The table lists the formation energy and Poisson's ratio of 8 crystals that contain selenium. We calculate all values with MACE-MPA-0 in MACE 0.3.16.

```
crystal,structure,formation energy (eV/atom),Poisson's ratio
Mg4Te3Se,P-4m2,-0.9790,0.346
BiSb3Te4Se2,Cm,-0.2207,0.264
MgZnCd2Se2S2,P3m1,-0.8320,0.344
LuAlSe3,C2/m,-1.2676,0.374
Sn8Pb2Te8SeS,Cmmm,-0.3460,0.281
Cd3TeSeS,P3m1,-0.5611,0.346
ZnAlSbSe,R3m,-0.4107,0.302
Mg8TeSeS6,Pm,-1.3230,0.349
```

Crystals with a higher formation energy tend to have a lower Poisson's ratio. LuAlSe3 does not follow this trend. Its formation energy is higher than that of Mg8TeSeS6 (−1.2676 eV/atom against −1.3230 eV/atom), but its Poisson's ratio is higher (0.374 against 0.349). At −0.2207 eV/atom, the formation energy of BiSb3Te4Se2 is the highest formation energy in the table. The lowest formation energy belongs to Mg8TeSeS6, with −1.3230 eV/atom.